Calculated densities of states near the Fermi level of crystals of space group P3m1 that contain nitrogen

For this exercise, 11 crystals of space group P3m1 that contain nitrogen were calculated with PBEsol in GPAW 26.7.0, and the table gives their densities of states near the Fermi level. These calculations start from structures that had already been relaxed with PBE. Keep in mind that the mean atomic mass needs no calculation of this kind, since the formula alone fixes it.

| crystal | DOS within 0.2 eV of the Fermi level (states/eV per atom) | mean atomic mass (u) |
|---|---|---|
| HgSiBiN | 0.164 | 112.9 |
| TaWMoN3 | 0.497 | 83.8 |
| NbW2CN2 | 0.321 | 83.4 |
| In3AsPN | 0.130 | 77.4 |
| TaNbN2 | 0.251 | 75.5 |
| Hf2VCN2 | 0.390 | 74.7 |
| TaNb3N4 | 0.279 | 64.5 |
| ZrHfTiN3 | 0.354 | 59.9 |
| AlGa3AsN3 | 0.101 | 44.1 |
| B2SbN | 0.251 | 39.3 |
| Al4SbPN2 | 0.202 | 36.1 |

Knowing the density of states near the Fermi level of a crystal here tells us little about its mean atomic mass.